This section reports calculated band gap and ionisation energy for 7 films with (111) faces. All values come from PBEsol calculations carried out in GPAW.

```
crystal        crystal structure                     film  band gap (eV)  ionisation energy (eV)
LaB6(111)                  Pm-3m                    4.8 Å            0.2                     4.1
Cs2HfCl6(111)              Fm-3m                    6.0 Å            4.3                     6.9
Ge(111)                  diamond         19.7 Å, H-capped            0.2                     4.3
Na4Ag2S3(111)                  –  11 Å, Ag at the surface            0.7                     5.4
Li2Se(111)          antifluorite                    3.4 Å            3.1                     4.7
Li2S(111)           antifluorite                    6.6 Å            3.5                     4.7
CaClF(111)                     –    8 Å, F at the surface            4.7                     6.3
```

There is a general tendency for the band gap to be larger where the ionisation energy is higher, although the pattern is not strict. Na4Ag2S3(111) and Li2S(111) illustrate an exception: the ionisation energy of Na4Ag2S3(111) (5.4 eV) is higher than that of Li2S(111) (4.7 eV), but the band gap of Na4Ag2S3(111) (0.7 eV) is smaller than that of Li2S(111) (3.5 eV).